Calculated minimum direct gap and volume per atom of crystals of space group P4/mmm

For this exercise, the minimum direct gap and volume per atom of 15 crystals of space group P4/mmm were calculated with LAK, using VASP 6.6.1, and collected in the table below.

```
crystal	minimum direct gap (eV)	volume per atom (Å³)
LiGaO2	1.993	8.527
Mg3ZnO4	4.538	9.503
BaTiAl2O6	1.057	10.485
LaYAl2O6	4.189	10.622
SrTi2PbO6	2.531	12.390
HfTiPb2O6	2.201	13.426
W2TeO9	2.163	13.712
Sr2ZrHfO6	4.502	14.323
BaSrHf2O6	4.482	14.418
BaCaZr2O6	4.254	14.714
BaZr2PbO6	3.893	15.039
TiPbSO2	0.737	15.856
Na2ClF	6.188	17.338
MgCdS2	2.361	19.752
Cs2PdCl4	1.978	37.382
```

We found no clear connection between minimum direct gap and volume per atom among these crystals. For LiGaO2 and Cs2PdCl4, the minimum direct gap hardly differed (1.993 eV against 1.978 eV), yet the volume per atom was 8.527 Å³ for the first and 37.382 Å³ for the second. It should be kept in mind that calculations like these do not show whether all of these crystals can be made. Some exist only on paper.